### Calculated values of Young's modulus, Debye temperature, mean nearest-neighbour distance and heat capacity at 300 K: crystals that contain arsenic

Listed here are 14 crystals that contain arsenic together with their Young's modulus, Debye temperature, mean nearest-neighbour distance and heat capacity at 300 K, as calculated in UPET 0.3.1 at the PET-OMAD-S level.

| crystal | structure | Young's modulus (GPa) | elastic Debye temperature (K) | mean nearest-neighbour distance (Å) | isobaric heat capacity at 300 K (J/(K·mol of atoms)) |
|---|---|---|---|---|---|
| Ba2Mg4SbAs3 | Cm | 71.77 | 284.7 | 2.834 | 24.1 |
| Mg3As2 | P-3m1 | 63.78 | 317.8 | 2.663 | 23.8 |
| AlIn2As3 | Imm2 | 70.15 | 258.4 | 2.517 | 23.4 |
| Al4SbAs3 | P-43m | 86.52 | 339.5 | 2.497 | 22.4 |
| CdGeAs2 | I-42d | 68.37 | 247.0 | 2.493 | 23.6 |
| GaAlAs2 | I-42d | 92.98 | 334.4 | 2.456 | 22.8 |
| Cu2As | P4/nmm | 78.48 | 261.9 | 2.449 | 24.8 |
| RuAs2 | Pnnm | 245.14 | 446.7 | 2.437 | 23.2 |
| Al3As2P | P3m1 | 95.76 | 399.3 | 2.411 | 21.7 |
| In4As3N | P-43m | 76.72 | 255.3 | 2.386 | 23.1 |
| Al3AsP2 | Imm2 | 102.48 | 449.8 | 2.381 | 21.2 |
| AlB2As3 | I-4m2 | 155.50 | 477.4 | 2.161 | 19.5 |
| PbAs2O6 | P-31m | 141.39 | 411.2 | 1.946 | 18.4 |
| Si2As2O | Cmc2_1 | 74.82 | 361.0 | 1.944 | 20.4 |

There is a broad tendency for the Debye temperature and the Young's modulus to rise together, with some exceptions. Compare Mg3As2 and In4As3N: the Debye temperature is higher for Mg3As2 (317.8 K as opposed to 255.3 K), yet the Young's modulus of Mg3As2 is lower, at 63.78 GPa against 76.72 GPa. The same departure is seen for Si2As2O relative to GaAlAs2, where Si2As2O has the higher Debye temperature (361.0 K against 334.4 K) and yet a Young's modulus that is lower (74.82 GPa versus 92.98 GPa). The highest Debye temperature here belongs to AlB2As3 (477.4 K), and the lowest to CdGeAs2 (247.0 K). RuAs2 and Al3AsP2 are well matched in Debye temperature (446.7 K, 449.8 K) yet far apart in Young's modulus (245.14 GPa, 102.48 GPa).